The Poisson's ratio, refractive index and band gap of 9 crystals that contain iodine are given below. Each value is a calculated result. The calculations used PBE+D3(BJ) in VASP 6.6.1.

```
crystal	structure	Poisson's ratio	long-wavelength refractive index	band gap (eV)
SbAsI6	R3	0.2442	2.85	1.9
AsI3	P-31m	0.2667	2.92	1.9
LaYI2O2	Imma	0.2163	2.23	3.5
SbI3	P-31m	0.2636	2.76	1.7
Bi2IBrO2	P4mm	0.2399	2.70	1.6
Pb2I3Br	P3m1	0.2995	2.41	2.2
LaYI6	R3	0.2738	2.10	2.7
BiSbS2I2	Pmn2_1	0.2607	3.27	1.6
Be4I5Br3	P1	0.2267	1.89	4.2
```

There is no clear trend of the refractive index with the Poisson's ratio in this table. Pb2I3Br has the highest Poisson's ratio in the table, at 0.2995. LaYI2O2 has the lowest, at 0.2163. Calculations of this kind do not show whether all of these crystals can be made. Some exist only on paper.